**Calculated elastic constant C13, volume per atom and elastic constant C33 for crystals of space group R-3m**

Below are 9 crystals of space group R-3m. Their elastic constant C13, volume per atom and elastic constant C33 come from AM05 calculations carried out in SIESTA.

```
crystal   C13 (GPa)  volume per atom (Å³)  C33 (GPa)
MgSn2As2      33.63                 24.19      71.16
Na3AgO2       29.96                 19.82      46.34
AgAu3O2       71.23                 17.33     103.24
InCuO2       102.89                 13.93     320.65
AlNi          90.12                 12.18     363.74
YAlN2         96.19                 11.36     411.76
GaCuO2       105.80                 11.02     504.25
ScGaN2        99.14                 10.37     420.64
ScAlN2        91.82                  9.78     503.72
```

The elastic constant C33 and the volume per atom tend to move in opposite directions: a higher elastic constant C33 usually means a smaller volume per atom. The tendency does not hold for MgSn2As2 and Na3AgO2. Although MgSn2As2 has the higher elastic constant C33, 71.16 GPa compared with 46.34 GPa, its volume per atom of 24.19 Å³ is larger than the 19.82 Å³ of Na3AgO2.